Crystals of space group P2_1/c: calculated formation energy, bulk modulus and Debye temperature

Using MACE with MACE-MPA-0, I calculated the formation energy, bulk modulus and Debye temperature of 14 crystals of space group P2_1/c, as listed below.

| crystal | formation energy (eV/atom) | bulk modulus (GPa) | elastic Debye temperature (K) |
|---|---|---|---|
| YTaO4 | −3.371 | 178.6 | 492.29 |
| BaLa2ZrO6 | −3.296 | 86.6 | 335.12 |
| BaPO3 | −2.791 | 37.0 | 252.90 |
| CaCdC2O6 | −1.970 | 75.5 | 398.64 |
| TaIrO4 | −1.846 | 262.5 | 430.66 |
| Li2ZnO2 | −1.705 | 71.0 | 467.59 |
| TaPO | −1.524 | 114.8 | 284.98 |
| Sn2Sb2O7 | −1.414 | 32.9 | 211.34 |
| Sn2As2O7 | −1.407 | 19.0 | 248.78 |
| Ti2SiGe | −0.669 | 145.1 | 504.49 |
| VInSe4 | −0.412 | 58.6 | 240.26 |
| IrRuSe4 | −0.399 | 168.3 | 417.42 |
| ZnNiS4 | −0.293 | 77.8 | 393.73 |
| CoCuTe4 | −0.134 | 63.9 | 262.06 |

Crystals with a higher bulk modulus mostly had a higher Debye temperature as well. TaPO and Li2ZnO2 did not fit this. The bulk modulus of TaPO was higher (114.8 GPa against 71.0 GPa), but its Debye temperature was lower, 284.98 K against 467.59 K.